### Calculated values of elastic constant C13 and Young's modulus for crystals of two elements

Calculations with MACE-MPA-0+D3(BJ) in MACE gave the elastic constant C13 and Young's modulus of 6 crystals of two elements, which are listed in the table.

```
crystal  structure  C13 (GPa)  Young's modulus (GPa)
WSe2           R3m       20.0                 103.28
SnO2        rutile      137.5                 222.08
HgI2      P4_2/nmc        6.2                   8.19
HfO2      P4_2/nmc       49.1                 155.99
NbAs        I4_1md      170.4                 278.99
GaP       wurtzite       45.0                 105.05
```

The Young's modulus followed the order of the elastic constant C13 throughout the table, with no exceptions.